The density, volume per atom and longitudinal speed of sound of crystals of space group Pm-3m

The table below lists the density, volume per atom and longitudinal speed of sound of 12 crystals of space group Pm-3m, which I calculated with PET-MAD-S 1.6 in UPET 0.3.1.

| crystal | density (g/cm³) | volume per atom (Å³) | longitudinal speed of sound (km/s) |
|---|---|---|---|
| V4N3O | 6.22 | 8.73 | 7.8 |
| Ca4SO3 | 3.02 | 16.51 | 7.7 |
| Zr3TaC4 | 8.32 | 12.54 | 7.2 |
| Ca3PF3 | 2.35 | 21.00 | 6.4 |
| Lu4As3P | 8.90 | 22.28 | 4.5 |
| Ca3AsBr3 | 3.47 | 29.71 | 4.5 |
| As | 6.23 | 19.96 | 4.2 |
| Lu4Sb3P | 8.81 | 25.84 | 4.1 |
| Na3SI | 2.56 | 29.51 | 3.7 |
| In4Se3S | 6.15 | 24.58 | 3.7 |
| Lu4Bi3P | 10.40 | 27.10 | 3.3 |
| SnPb3Se4 | 7.54 | 29.09 | 3.2 |

On the whole, crystals with a higher longitudinal speed of sound have a smaller volume per atom, though the rule is not strict. Compare Ca3AsBr3 and In4Se3S. The longitudinal speed of sound is 4.5 km/s for Ca3AsBr3 and 3.7 km/s for In4Se3S, the volume per atom 29.71 Å³ and 24.58 Å³. Here the crystal with the higher longitudinal speed of sound has the larger volume per atom, contrary to the trend.